### Effective electron mass, volume per atom and density of crystals that contain oxygen

The table lists effective electron mass, volume per atom and density for 11 crystals that contain oxygen, all calculated with revTPSS in VASP.

| crystal | electron mass (mₑ) | volume per atom (Å³) | density (g/cm³) |
|---|---|---|---|
| MgZn2O3 (R3) | 0.21 | 12.0 | 4.7 |
| Mg3SO2 (P-3m1) | 0.27 | 12.0 | 3.2 |
| Mg2ZnO3 (P-3m1) | 0.29 | 9.6 | 4.7 |
| Ge2SnO6 (C2/c) | 0.32 | 13.3 | 5.0 |
| Li2TaNbO6 (Fm-3m) | 0.40 | 12.5 | 5.1 |
| SrTiO3 (cubic perovskite) | 0.56 | 12.1 | 5.0 |
| BaTiO3 (Amm2) | 0.63 | 12.9 | 6.0 |
| Li2TaAsO6 (R-3) | 0.67 | 9.7 | 6.2 |
| Sr2NbAlO6 (I4/m) | 0.88 | 12.1 | 5.4 |
| Sr2CdWO6 (Fm-3m) | 2.02 | 14.1 | 6.7 |
| FeSbO3 (R3m) | 2.50 | 12.9 | 5.8 |

A tendency is clear: where the effective electron mass is larger, the density is mostly higher too. Compare Sr2NbAlO6 with BaTiO3: Sr2NbAlO6 has the larger effective electron mass, 0.88 mₑ against 0.63 mₑ, and still its density (5.4 g/cm³) is lower than that of BaTiO3 (6.0 g/cm³).

FeSbO3 and Li2TaAsO6 also go against the tendency. The effective electron mass of FeSbO3 is larger, 2.50 mₑ compared with 0.67 mₑ, but the density of FeSbO3 is lower, 5.8 g/cm³ compared with 6.2 g/cm³. For the 3 crystals that contain magnesium, the mean effective electron mass comes to 0.26 mₑ. The other crystals give a mean of 1.00 mₑ.